Longitudinal speed of sound, transverse speed of sound, shear modulus and formation energy for crystals of space group Imm2

For 12 crystals of space group Imm2, the table lists longitudinal speed of sound, transverse speed of sound, shear modulus and formation energy as calculated at the PET-OMat-S+D3(BJ) level in UPET.

\begin{tabular}{lrrrr}
\hline
crystal & longitudinal speed of sound (km/s) & transverse speed of sound (km/s) & shear modulus (GPa) & formation energy (eV/atom) \\
\hline
In3AsP2 & 4.4 & 2.398 & 29 & -0.177 \\
Al3AsP2 & 7.0 & 3.913 & 44 & -0.520 \\
Al2InP2N & 6.6 & 3.623 & 49 & -0.551 \\
Cd2HgTe2S & 3.1 & 1.393 & 12 & -0.314 \\
Zr3Si3N8 & 7.0 & 3.476 & 58 & -1.166 \\
Ba3SrS6 & 3.9 & 2.042 & 18 & -1.788 \\
AlGa2Sb2As & 4.4 & 2.527 & 32 & -0.146 \\
AlGa4In2As7 & 4.6 & 2.540 & 33 & -0.258 \\
Zn2BeSe2S & 5.1 & 2.744 & 35 & -0.752 \\
Ga3AsP2 & 5.5 & 3.192 & 46 & -0.363 \\
AgSi2P3 & 6.2 & 3.215 & 39 & -0.110 \\
B3AsP2 & 9.3 & 6.041 & 141 & -0.309 \\
\hline
\end{tabular}

As a rule, a higher shear modulus goes with a higher longitudinal speed of sound in this table, with some exceptions. Al2InP2N goes against this. Its shear modulus is higher than that of Al3AsP2 (49 GPa against 44 GPa), yet its longitudinal speed of sound is lower (6.6 km/s against 7.0 km/s).